Gap between filled and empty levels and change in volume per atom in point defects in crystals that contain hafnium, calculated values

For 8 point defects in crystals that contain hafnium, the table gives the gap between filled and empty levels and change in volume per atom as calculated with PBE using VASP 6.6.1.

| crystal | crystal structure | defect | gap between filled and empty levels (eV) | change in volume (%) |
|---|---|---|---|---|
| HfSnO4 | Pmn2_1 | Pb-doped, cell of 24 atoms | 1.42 | 1.9 |
| Zr2HfTiO8 | P-42m | 6.25% N | 0.91 | 1.1 |
| ZrHfSi2O8 | I-4m2 | 12.5% N | 0.40 | 1.9 |
| ZrHf2TiO8 | Pmm2 | F-doped, cell of 24 atoms | 0.30 | 1.2 |
| HfO2 | P4_2/nmc | Ta-doped, −2% biaxial strain in the (001) plane, cell of 24 atoms | 0.00 | -0.3 |
| HfSn3O8 | Cmmm | Sb-doped, cell of 24 atoms | 0.00 | 1.3 |
| HfSi5C6 | Pm | N-doped, cell of 24 atoms | 0.00 | -0.8 |
| HfTiPb2O6 | Pmm2 | 16.7% F | 0.00 | 0.7 |

A larger change in volume per atom mostly goes with a larger gap between filled and empty levels. One exception is Sb-doped HfSn3O8. It has a larger change in volume per atom than Zr2HfTiO8 with 6.25% N, 1.3 % against 1.1 %, but a smaller gap between filled and empty levels, 0.00 eV against 0.91 eV.